### Minimum direct gap, density and volume per atom of crystals that contain magnesium

We calculated the minimum direct gap, density and volume per atom of 13 crystals that contain magnesium with PBE+D3(BJ). The runs were done in SIESTA. The table shows the results. Note on the mean atomic mass: it is taken from the formula. It was not calculated.

```
crystal             minimum direct gap (eV)  density (g/cm³)  volume per atom (Å³)  mean atomic mass (u)
Mg3HgO4 (Cmmm)                         1.22             6.44                 10.88                    42
Mg2GeSnO6 (R3)                         2.26             5.19                 10.75                    34
MgZn6O7 (Imm2)                         1.10             5.17                 12.14                    38
MgCdTe2 (P3m1)                         1.48             4.75                 34.22                    98
Mg3ZnO4 (Cmmm)                         3.38             4.39                  9.57                    25
MgCdI2Br2 (Pmm2)                       2.40             4.27                 35.71                    92
MgCdSeS (P3m1)                         1.84             3.99                 25.79                    62
MgTe (zinc blende)                     2.59             3.75                 33.63                    76
MgSiO3 (R-3)                           5.96             3.73                  8.95                    20
NaMgAs (P4/nmm)                        1.15             3.03                 22.32                    41
Mg4CdS5 (R3m)                          2.44             2.63                 23.33                    37
MgH2O2 (P-3m1)                         4.54             2.47                  7.83                    12
CaMg3H8 (Immm)                         3.37             1.51                 11.10                    10
```

The volume per atom and the mean atomic mass tend to rise together. A larger volume per atom mostly goes with a higher mean atomic mass. The tendency does not hold for Mg4CdS5 and Mg3HgO4. The volume per atom of Mg4CdS5 is larger (23.33 Å³, against 10.88 Å³ for Mg3HgO4). Its mean atomic mass is lower (37 u, against 42 u).